## A table of volume per atom and elastic constant C13 for crystals of space group P4/mmm

Here we compare 8 crystals of space group P4/mmm by their volume per atom and elastic constant C13. Every value comes from an r2SCAN calculation in the unnamed code.

| crystal | volume per atom (Å³) | C13 (GPa) |
|---|---|---|
| MgHgS2 | 19.636 | 63 |
| GaAlAs2 | 18.577 | 52 |
| VAg3 | 16.766 | 88 |
| TiAlMo2 | 15.726 | 96 |
| Al5RhWMo | 14.804 | 122 |
| Al4Ni3Ag | 12.770 | 136 |
| Ba2TiRuO6 | 12.715 | 122 |
| TiInN2 | 11.222 | 158 |

Where the volume per atom is larger, the elastic constant C13 tends to be lower. Compare MgHgS2 with GaAlAs2. The volume per atom is larger for MgHgS2, 19.636 Å³ against 18.577 Å³, and still the elastic constant C13 of MgHgS2 is higher: 63 GPa against 52 GPa.